Computed band gap and surface energy across films that contain phosphorus

I run PBE calculations in GPAW 26.7.0 for 16 films that contain phosphorus, and the table shows the resulting band gap and surface energy.

```
crystal          crystal structure    film  band gap (eV)  surface energy (J/m²)
AlP(110)               zinc blende   3.9 Å            2.3                   0.71
AlBPN(11-20)                  P3m1   4.8 Å            1.4                   1.32
B2SbP(11-20)                  P3m1   3.5 Å            0.8                   0.69
K2Pb2SbP(11-20)               P3m1   8.9 Å            0.4                   0.32
YPbPS(110)                  P4/mmm   5.8 Å            0.3                   0.40
In3SbAsP(100)                 Imm2   6.6 Å            0.3                   0.47
TaNbP2(11-20)                P-6m2  10.0 Å            0.0                   2.44
TaVP2(010)                    Imm2   4.9 Å            0.0                   2.70
TiNbP2(100)                   Imm2   9.9 Å            0.0                   2.36
HfMoP(10-10)                 P-62m  12.0 Å            0.0                   2.23
Ta2AsP(11-20)                P-6m2   5.0 Å            0.0                   1.97
WP(100)                       Pnma   5.8 Å            0.0                   2.20
Co2ReWP2(100)               Pmn2_1   7.6 Å            0.0                   2.37
CrFeBP(100)                 Pmn2_1   3.4 Å            0.0                   1.50
TaP(11-20)                 WC type  10.0 Å            0.0                   2.55
InP(10-10)               NiAs type  13.4 Å            0.0                   0.61
```

K2Pb2SbP(11-20) has the lowest surface energy, 0.32 J/m², and TaVP2(010) the highest, 2.70 J/m². As a rule, though not a strict one, a crystal with a higher surface energy has a smaller band gap. Against this tendency, AlP(110) has a higher surface energy than YPbPS(110) (0.71 J/m² against 0.40 J/m²) and yet a larger band gap (2.3 eV against 0.3 eV). I find the same kind of exception when I compare AlBPN(11-20) with In3SbAsP(100). With 1.32 J/m² against 0.47 J/m², AlBPN(11-20) has the higher surface energy, and still its band gap is larger: 1.4 eV, where In3SbAsP(100) gives 0.3 eV. The mean surface energy is 0.49 J/m² among the crystals that contain antimony (there are 3) and 1.80 J/m² among the others.